# Computed data for point defects in crystals that contain vanadium: maximum atomic spin moment and density of states near the Fermi level

We calculated the maximum atomic spin moment and density of states near the Fermi level of 10 point defects in crystals that contain vanadium with LDA in SIESTA 5.4.2. The table collects the results. The calculations use structures previously relaxed with PBE.

\begin{tabular}{lrrrr}
\hline
crystal & crystal structure & defect & max. spin moment of an atom (μB) & DOS within 0.4 eV of the Fermi level (states/eV per atom) \\
\hline
V2In2S3O3 & C2 & 16.7\% Cl & 1.913 & 0.48 \\
VMnB4 & Pmmm & Mn vacancy, cell of 23 atoms & 1.861 & 0.43 \\
Ti2VWO8 & Cmm2 & O vacancy (site 1 of 4), cell of 23 atoms & 1.788 & 0.49 \\
VB2 & P6/mmm & Mn-doped, cell of 24 atoms & 1.471 & 0.46 \\
TiVO4 & Pc & O interstitial, cell of 37 atoms & 0.994 & 0.36 \\
V3C2F & P-4m2 & 8.33\% Sn & 0.422 & 0.87 \\
ZrTiVN3 & P3m1 & N vacancy (next to 3 Ti and 3 V), cell of 23 atoms & 0.087 & 0.51 \\
ScV4N5 & P4/mmm & N vacancy (3-fold site), cell of 29 atoms & 0.003 & 0.70 \\
VWC2 & Pmm2 & 25\% B & 0.001 & 0.78 \\
HfVH4 & R-3m & H vacancy (10-fold site), cell of 23 atoms & 0.001 & 0.54 \\
\hline
\end{tabular}

Among these crystals, V3C2F with 8.33% Sn has the highest density of states near the Fermi level, at 0.87 states/eV per atom, and the O interstitial in TiVO4 the lowest density of states near the Fermi level, at 0.36 states/eV per atom. In general, the density of states near the Fermi level is lower for crystals whose maximum atomic spin moment is larger. Compared with the O interstitial in TiVO4, V2In2S3O3 with 16.7% Cl has the larger maximum atomic spin moment (1.913 μB against 0.994 μB), yet its density of states near the Fermi level is higher, at 0.48 states/eV per atom against 0.36 states/eV per atom. Averaged over the 3 crystals that contain oxygen, the density of states near the Fermi level is 0.44 states/eV per atom. The remaining crystals average 0.61 states/eV per atom.